Effective hole mass and minimum direct gap in crystals that contain tin

The table below lists the effective hole mass and minimum direct gap of 11 crystals that contain tin, all calculated with GLLB-SC in GPAW. All structures had first been relaxed using r2SCAN+D3(BJ), and these calculations start from the relaxed geometries.

```json
[
  {"crystal": "HgSnSe2", "structure": "R3m", "hole mass (mₑ)": 0.35, "minimum direct gap (eV)": 0.8},
  {"crystal": "TiSn3Se4S4", "structure": "P-3m1", "hole mass (mₑ)": 0.57, "minimum direct gap (eV)": 0.9},
  {"crystal": "GeSn3Se4S4", "structure": "P-3m1", "hole mass (mₑ)": 0.56, "minimum direct gap (eV)": 0.9},
  {"crystal": "HfSn4Se10", "structure": "P-3m1", "hole mass (mₑ)": 0.34, "minimum direct gap (eV)": 1.6},
  {"crystal": "ZrSn3Se4S4", "structure": "P-3m1", "hole mass (mₑ)": 0.60, "minimum direct gap (eV)": 1.8},
  {"crystal": "ZnSn5O6", "structure": "Pmm2", "hole mass (mₑ)": 0.81, "minimum direct gap (eV)": 1.8},
  {"crystal": "Sn3Se4S2", "structure": "P-1", "hole mass (mₑ)": 0.99, "minimum direct gap (eV)": 1.8},
  {"crystal": "SnSeS", "structure": "C2/m", "hole mass (mₑ)": 0.77, "minimum direct gap (eV)": 1.9},
  {"crystal": "SnSeS", "structure": "P3m1", "hole mass (mₑ)": 0.77, "minimum direct gap (eV)": 2.3},
  {"crystal": "SnS2", "structure": "P6_3mc", "hole mass (mₑ)": 1.61, "minimum direct gap (eV)": 2.7},
  {"crystal": "ZnSn3O4", "structure": "I4mm", "hole mass (mₑ)": 1.01, "minimum direct gap (eV)": 2.9}
]
```

A larger effective hole mass usually goes together with a larger minimum direct gap in this table. The comparison of Sn3Se4S2 with SnSeS (P3m1) runs against this pattern. Although Sn3Se4S2 has a larger effective hole mass (0.99 mₑ versus 0.77 mₑ), its minimum direct gap of 1.8 eV is smaller than that of SnSeS (P3m1) (2.3 eV). Grouping the table shows a difference in minimum direct gap: a mean of 1.5 eV for the 8 crystals that contain selenium, and 2.5 eV for the rest. The largest minimum direct gap in the table belongs to ZnSn3O4 (2.9 eV), while HgSnSe2 has the smallest (0.8 eV).